The table below lists work function and density of states near the Fermi level for 7 films with (10-10) faces, all calculated with r2SCAN in VASP. The crystal structures had been relaxed beforehand, using PBEsol.

| crystal | crystal structure | film | work function (eV) | DOS within 0.2 eV of the Fermi level (states/eV per atom) |
|---|---|---|---|---|
| Mn3Sb2As(10-10) | – | 10 Å, As at the surface | 4.71 | 0.371 |
| Hf3CN2(10-10) | P6_322 | 9.4 Å | 3.91 | 0.461 |
| Al3CoNi2(10-10) | P-3m1 | 3.5 Å | 4.23 | 0.554 |
| ScAuGe(10-10) | P6_3mc | 7.5 Å | 4.80 | 0.580 |
| Tc(10-10) | hcp | 11.8 Å | 4.48 | 0.916 |
| Y(10-10) | hcp | 12.5 Å | 3.43 | 1.645 |
| Pd(10-10) | hcp | 4.7 Å | 5.23 | 1.660 |

The density of states near the Fermi level and the work function appear to vary independently across this table. Of all entries, Pd(10-10) has the highest density of states near the Fermi level, at 1.660 states/eV per atom, and Mn3Sb2As(10-10) the lowest, at 0.371 states/eV per atom.